The volume per atom, bulk modulus and Young's modulus of crystals of space group Cmmm from calculation

Listed in the table are the volume per atom, bulk modulus and Young's modulus of 18 crystals of space group Cmmm, computed with SevenNet-0 using the SevenNet code. These results do not show that every crystal listed can be made. Some of them have so far existed only on paper.

| crystal | volume per atom (Å³) | bulk modulus (GPa) | Young's modulus (GPa) |
|---|---|---|---|
| SiGeSn2O8 | 10.686 | 216.8 | 279 |
| HfNbO4 | 12.592 | 207.2 | 168 |
| HfGeO4 | 11.201 | 206.5 | 272 |
| GeSnO4 | 11.147 | 196.6 | 251 |
| Zn2CdCo6Si3 | 12.037 | 193.5 | 149 |
| TaV2MoO8 | 11.331 | 183.8 | 142 |
| Sc4GaInBi2N8 | 12.811 | 183.7 | 220 |
| La2Sc4GaInN8 | 13.246 | 183.5 | 188 |
| TiCrO4 | 10.443 | 179.5 | 182 |
| Cr3MoO8 | 10.654 | 163.9 | 151 |
| Al4NiAgIr2 | 14.110 | 156.6 | 88 |
| NbBiO4 | 14.703 | 151.9 | 142 |
| NbSeO | 16.850 | 127.7 | 122 |
| Zn2PbO4 | 13.169 | 123.3 | 111 |
| MnCo2Pd5 | 14.284 | 122.2 | 100 |
| Bi4TeSeO4 | 19.917 | 70.4 | 77 |
| La4TeSO4 | 21.330 | 69.5 | 53 |
| Mg3ZnSe4 | 20.622 | 67.8 | 74 |

The Young's modulus runs against the volume per atom here. In most pairs of crystals, the one with the larger volume per atom has the lower Young's modulus. One exception is worth pointing out: La2Sc4GaInN8 has a larger volume per atom than TaV2MoO8 (13.246 Å³ against 11.331 Å³), but its Young's modulus is higher, 188 GPa compared with 142 GPa. If we separate out the 3 crystals that contain selenium, their volume per atom averages 19.130 Å³, against 12.916 Å³ for the others.